# Volume per atom and formation energy of crystals of space group Immm

In the table, 14 crystals of space group Immm are given with their volume per atom and formation energy, which were obtained from PET-OMAD-S calculations in UPET 0.3.1. The mean atomic mass is not a calculated result but follows from the formula.

<table>
<tr><th>crystal</th><th>volume per atom (Å³)</th><th>mean atomic mass (u)</th><th>formation energy (eV/atom)</th></tr>
<tr><td>ZrV4N5</td><td>9.21</td><td>37</td><td>-1.28</td></tr>
<tr><td>ZrTi4N5</td><td>9.83</td><td>35</td><td>-1.93</td></tr>
<tr><td>Nb3V2CN4</td><td>9.84</td><td>45</td><td>-1.06</td></tr>
<tr><td>Ti2Nb3CN4</td><td>10.16</td><td>44</td><td>-1.36</td></tr>
<tr><td>HfTa2V2C5</td><td>10.35</td><td>70</td><td>-0.66</td></tr>
<tr><td>Ta6VC7</td><td>10.67</td><td>87</td><td>-0.65</td></tr>
<tr><td>TaNb2C3</td><td>11.01</td><td>67</td><td>-0.65</td></tr>
<tr><td>YSc4N5</td><td>11.79</td><td>34</td><td>-2.02</td></tr>
<tr><td>Ta3NbSiC3</td><td>12.39</td><td>87</td><td>-0.26</td></tr>
<tr><td>AgAu4</td><td>16.88</td><td>179</td><td>-0.02</td></tr>
<tr><td>MgCd2S3</td><td>19.00</td><td>58</td><td>-0.85</td></tr>
<tr><td>TiAsTe</td><td>19.68</td><td>83</td><td>-0.75</td></tr>
<tr><td>Ba3Al2Si2</td><td>30.21</td><td>75</td><td>-0.37</td></tr>
<tr><td>Ba3SrBi2</td><td>42.24</td><td>153</td><td>-0.80</td></tr>
</table>

The formation energy of AgAu4, -0.02 eV/atom, is the highest value in the table. At the other end, -2.02 eV/atom is obtained for YSc4N5. A tendency can be seen for the formation energy to be higher in crystals whose mean atomic mass is higher.

An exception is found for Ba3SrBi2 and Ba3Al2Si2: the mean atomic mass of Ba3SrBi2 is higher (153 u against 75 u), yet its formation energy is lower (-0.80 eV/atom against -0.37 eV/atom). Another exception is given by TiAsTe and TaNb2C3. The higher mean atomic mass is found for TiAsTe (83 u against 67 u), but its formation energy of -0.75 eV/atom is lower than the -0.65 eV/atom of TaNb2C3. The mean formation energy is -1.53 eV/atom for the 5 crystals that contain nitrogen and -0.56 eV/atom for all others.